Results for crystals of space group R-3m that contain oxygen, volume per atom and band gap

Calculated volume per atom and band gap are given for 9 crystals of space group R-3m that contain oxygen. The calculations were done with LDA in SIESTA 5.4.2.

| crystal | volume per atom (Å³) | band gap (eV) |
|---|---|---|
| BaTl2O2 | 21.17 | 1.428 |
| Pb3P2O8 | 12.84 | 3.357 |
| Zr3Hf2O10 | 10.53 | 3.360 |
| Mg2ZnCdO4 | 10.01 | 2.014 |
| Zn2Al3InO8 | 9.99 | 3.016 |
| AlCuO2 | 9.58 | 2.147 |
| CoNiO2 | 9.06 | 0.000 |
| MgCoO2 | 8.91 | 0.000 |
| Li4Co3NiO8 | 7.72 | 0.000 |

The crystals that contain cobalt number 3. A mean band gap of 0.000 eV is found for them, against 2.554 eV for the rest. In most cases, a larger band gap goes with a larger volume per atom. Exceptions may occur. Zn2Al3InO8 is an exception. Its band gap is larger than that of BaTl2O2 (3.016 eV against 1.428 eV). Yet its volume per atom, 9.99 Å³, is smaller than that of BaTl2O2, 21.17 Å³.